### Density of states near the Fermi level, formation energy and Fermi velocity across a set of crystals that contain niobium

None of the values in this table are measured. The density of states near the Fermi level, formation energy and Fermi velocity of these 6 crystals that contain niobium come from PBE calculations carried out in GPAW 26.7.0. One column is not a result of the calculations at all: the mean atomic mass is given by the formula.

```
crystal   structure  DOS within 0.2 eV of the Fermi level (states/eV per atom)  mean atomic mass (u)  formation energy (eV/atom)  mean Fermi velocity (×10⁵ m/s)
NbCr           R-3m                                                       1.14                    72                      0.4236                             4.3
NbVSi          P3m1                                                       0.64                    57                      0.0356                             4.2
TiNbSiGe         Cm                                                       0.46                    60                     -0.4119                             4.9
LuNbTe2       P-3m1                                                       0.45                   131                     -0.5850                             3.1
NbVN2         P-6m2                                                       0.15                    43                     -1.0876                             2.4
Nb2BO          R-3m                                                       0.29                    53                     -1.1729                             7.0
```

If we sort the table by formation energy, NbCr comes out on top with 0.4236 eV/atom and Nb2BO at the bottom with -1.1729 eV/atom. You will see that density of states near the Fermi level and formation energy tend to rise together: where the density of states near the Fermi level is higher, the formation energy is mostly higher as well. Nb2BO and NbVN2 run against this: Nb2BO has the higher density of states near the Fermi level (0.29 states/eV per atom against 0.15 states/eV per atom), yet its formation energy is lower (-1.1729 eV/atom against -1.0876 eV/atom).